Table of change in volume per atom, gap between filled and empty levels and distance to the site's neighbours for point defects in crystals that contain beryllium

Below are the change in volume per atom, gap between filled and empty levels and distance to the site's neighbours of 7 point defects in crystals that contain beryllium. Every value was computed with r2SCAN+D3(BJ) using the unnamed code.

| crystal | crystal structure | defect | change in volume (%) | gap between filled and empty levels (eV) | mean distance to neighbours (Å) |
|---|---|---|---|---|---|
| BeTe | zinc blende | 6.25% S | -2.54 | 2.28 | 2.17 |
| BeCl2 | Ibam | Se-doped, cell of 30 atoms | 0.80 | 1.58 | 2.21 |
| BeAg2SiS4 | I-4 | Sb-doped, cell of 40 atoms | 2.70 | 0.26 | 2.50 |
| BeCdSn2As4 | I-42m | Mg-doped, cell of 40 atoms | 2.22 | 0.29 | 2.54 |
| BeCdSn2P4 | I-4 | Sb-doped, cell of 32 atoms | 0.72 | 0.00 | 2.55 |
| Zn4BeTe2Se3 | Imm2 | Li-doped, cell of 30 atoms | -0.37 | 0.00 | 2.56 |
| BeCdHgSe3 | P3m1 | Li-doped, cell of 24 atoms | 2.97 | 0.00 | 2.57 |

Of all the entries, Li-doped BeCdHgSe3 comes out with the largest distance to the site's neighbours (2.57 Å) and BeTe with 6.25% S with the smallest distance to the site's neighbours (2.17 Å). On the whole, crystals with a larger distance to the site's neighbours have a smaller gap between filled and empty levels, though the trend is not strict.

Comparing Mg-doped BeCdSn2As4 and Sb-doped BeAg2SiS4 shows an exception. The distance to the site's neighbours is larger for Mg-doped BeCdSn2As4 (2.54 Å) than for Sb-doped BeAg2SiS4 (2.50 Å). The gap between filled and empty levels, however, is larger for Mg-doped BeCdSn2As4 (0.29 eV) than for Sb-doped BeAg2SiS4 (0.26 eV). The mean distance to the site's neighbours is 2.55 Å for the 3 crystals that contain cadmium and 2.36 Å for all the others.